## Calculated band gap and mean nearest-neighbour distance of films with (11-20) faces that contain sulfur

Listed below are the band gap and mean nearest-neighbour distance of 9 films with (11-20) faces that contain sulfur, as obtained from calculations at the LDA level with GPAW 26.7.0.

| crystal | crystal structure | film | band gap (eV) | mean nearest-neighbour distance (Å) |
|---|---|---|---|---|
| Pb3SeS2(11-20) | P-3m1 | 6.3 Å | 0.000 | 2.8555 |
| Pb3TeSeS(11-20) | P3m1 | 8.6 Å | 0.928 | 2.7938 |
| NaLuS2(11-20) | R-3m | 5.7 Å | 1.641 | 2.5985 |
| Hg2TeS(11-20) | R3m | 8.7 Å | 0.637 | 2.5400 |
| NaNbSeS(11-20) | P-6m2 | 3.4 Å | 0.000 | 2.5391 |
| MgSnSeS(11-20) | R3m | 7.8 Å | 1.221 | 2.5100 |
| CdHgTeS(11-20) | P3m1 | 4.3 Å | 1.805 | 2.4901 |
| NaAlSeS(11-20) | R3m | 12.6 Å | 1.853 | 2.4567 |
| Zn2SeS(11-20) | P3m1 | 9.6 Å | 2.179 | 2.2935 |

Pb3SeS2(11-20) shows the largest mean nearest-neighbour distance in the set, 2.8555 Å, while the smallest mean nearest-neighbour distance, 2.2935 Å, is found for Zn2SeS(11-20). An inverse relation between mean nearest-neighbour distance and band gap is apparent. Crystals whose mean nearest-neighbour distance is larger generally have a smaller band gap, though not in every case. One departure from the trend concerns Pb3TeSeS(11-20) and NaNbSeS(11-20). With 2.7938 Å against 2.5391 Å, Pb3TeSeS(11-20) has the larger mean nearest-neighbour distance, but its band gap (0.928 eV) is larger than that of NaNbSeS(11-20) (0.000 eV).